### Results for crystals of space group R32: volume per atom, band gap and effective hole mass

We calculated the volume per atom, band gap and effective hole mass of 9 crystals of space group R32 with PBEsol. The runs were done in VASP. The table below collects the results. The mean atomic mass is not a computed result. It follows directly from the chemical formula. With PBEsol, calculated band gaps tend to fall below measured values.

| crystal | volume per atom (Å³) | band gap (eV) | hole mass (mₑ) | mean atomic mass (u) |
|---|---|---|---|---|
| BaSc2B2O7 | 17.524 | 4.27 | 2.46 | 30.1 |
| NaLiNb2O6 | 11.227 | 2.31 | 2.26 | 31.2 |
| SrZrGa2O6 | 11.079 | 3.18 | 2.12 | 41.4 |
| La2ZrPbO6 | 17.007 | 1.77 | 2.09 | 67.2 |
| LiTa2AgO6 | 11.389 | 1.91 | 1.88 | 57.3 |
| LiNb2AgO6 | 11.316 | 1.31 | 1.81 | 39.7 |
| CaZrGa2O6 | 10.699 | 3.47 | 1.20 | 36.7 |
| YScAl2O6 | 9.746 | 4.06 | 0.92 | 28.4 |
| LaYAl2S6 | 19.469 | 1.34 | 0.45 | 47.4 |

- The band gap reaches its maximum of 4.27 eV for BaSc2B2O7. Its minimum, 1.31 eV, belongs to LiNb2AgO6.
- Crystals with a larger band gap tend to have a lower mean atomic mass. The trend is not strict.
- The trend does not hold for LiTa2AgO6 and LiNb2AgO6. LiTa2AgO6 has a band gap of 1.91 eV, which is larger than the 1.31 eV of LiNb2AgO6. Its mean atomic mass of 57.3 u is still higher than the 39.7 u of LiNb2AgO6.